### Calculated maximum atomic spin moments for crystals of space group P3m1 that contain sulfur

For 8 crystals of space group P3m1 that contain sulfur, the maximum atomic spin moments given below were obtained from LDA calculations performed in GPAW. The crystal structures had been relaxed beforehand with rev-vdW-DF2. The mean atomic mass follows from the formula alone and was not calculated.

| crystal | mean atomic mass (u) | max. spin moment of an atom (μB) |
|---|---|---|
| Zr2HfVS8 | 56 | 1.062 |
| ZrHfVS6 | 57 | 1.043 |
| VW3SeS7 | 75 | 0.349 |
| VW3Se3S5 | 83 | 0.515 |
| NbReSe2S2 | 84 | 0.235 |
| PdReSe2S2 | 86 | 0.614 |
| Re2SeS3 | 91 | 0.000 |
| Re4Te2Se3S3 | 111 | 0.000 |

For the 4 crystals that contain rhenium, the maximum atomic spin moment averages 0.212 μB. The other crystals average 0.742 μB. Crystals with a larger maximum atomic spin moment tend to have a lower mean atomic mass. PdReSe2S2 and VW3SeS7 depart from this tendency. PdReSe2S2 has the larger maximum atomic spin moment (0.614 μB against 0.349 μB), yet its mean atomic mass (86 u) is higher than that of VW3SeS7 (75 u).